The table lists the Debye temperature, elastic constant C44 and elastic constant C13 of 6 crystals of space group P4/mmm, all calculated with MACE-MPA-0 in MACE.

```json
[
  {"crystal": "LiAgO", "elastic Debye temperature (K)": 387.2, "C44 (GPa)": 27.5, "C13 (GPa)": 24},
  {"crystal": "KYHf2O6", "elastic Debye temperature (K)": 479.7, "C44 (GPa)": 66.3, "C13 (GPa)": 96},
  {"crystal": "TaCo6Mo", "elastic Debye temperature (K)": 482.7, "C44 (GPa)": 148.5, "C13 (GPa)": 165},
  {"crystal": "CsTlI2", "elastic Debye temperature (K)": 97.6, "C44 (GPa)": 3.9, "C13 (GPa)": 6},
  {"crystal": "HfSnPb2O6", "elastic Debye temperature (K)": 397.1, "C44 (GPa)": 70.7, "C13 (GPa)": 95},
  {"crystal": "CaMgNb2P4", "elastic Debye temperature (K)": 442.9, "C44 (GPa)": 38.9, "C13 (GPa)": 25}
]
```

The Debye temperature and the elastic constant C13 tend to move together. Where the Debye temperature is higher, the elastic constant C13 is mostly higher too. CaMgNb2P4 and HfSnPb2O6 go against this tendency. CaMgNb2P4 has the higher Debye temperature (442.9 K against 397.1 K), yet its elastic constant C13, 25 GPa, is lower than that of HfSnPb2O6, 95 GPa. The Debye temperature spans from 97.6 K for CsTlI2 to 482.7 K for TaCo6Mo. Some of these crystals exist only on paper, and calculations like these cannot show which of them can be made.